This page collects 9 crystals of two elements together with their Fermi velocity and density of states near the Fermi level, which we calculated with RPBE using GPAW. Before these calculations, all structures were relaxed with PBEsol. Unlike the other columns, the mean atomic mass comes straight from the formula rather than from the calculations.

```
crystal,mean atomic mass (u),mean Fermi velocity (×10⁵ m/s),DOS within 0.2 eV of the Fermi level (states/eV per atom)
CuAu (P4/mmm),130,13.2,0.265
TaB2 (P6/mmm),68,8.8,0.329
NbB2 (P6/mmm),38,8.3,0.335
HfN (NiAs type),96,7.4,0.234
WMo (P2_1/m),140,7.3,0.515
VB2 (P6/mmm),24,5.0,0.394
CrP2 (P6/mmm),38,4.0,0.916
MoP (I4_1md),63,4.0,0.594
TaC (WC type),96,3.7,0.816
```

The highest density of states near the Fermi level in the table belongs to CrP2 (0.916 states/eV per atom), and the lowest to HfN (0.234 states/eV per atom). Crystals with a higher density of states near the Fermi level mostly have a lower Fermi velocity, although the trend is not strict. One exception to this is TaB2, which has a higher density of states near the Fermi level than HfN (0.329 states/eV per atom against 0.234 states/eV per atom), yet its Fermi velocity of 8.8 ×10⁵ m/s is higher than the 7.4 ×10⁵ m/s of HfN.